The table below lists the longitudinal speed of sound and band gap of 6 crystals of space group R3, all calculated with r2SCAN in VASP 6.6.1.

| crystal | longitudinal speed of sound (km/s) | band gap (eV) |
|---|---|---|
| Si13Ge | 8.6 | 0.77 |
| Co3PdSi4 | 7.0 | 0.00 |
| Co3PtSi4 | 6.4 | 0.00 |
| Si13Sn | 8.1 | 0.78 |
| Co3IrSi4 | 6.7 | 0.00 |
| AlGa3O6 | 8.2 | 4.14 |

A higher longitudinal speed of sound mostly comes with a larger band gap in this table, though not in every case. Counterexample: Si13Ge, longitudinal speed of sound 8.6 km/s, band gap 0.77 eV, against Si13Sn, longitudinal speed of sound 8.1 km/s, band gap 0.78 eV. The longitudinal speed of sound is higher for Si13Ge, the band gap smaller. On average, the band gap is 0.00 eV for the 3 crystals that contain cobalt, and 1.90 eV for the others.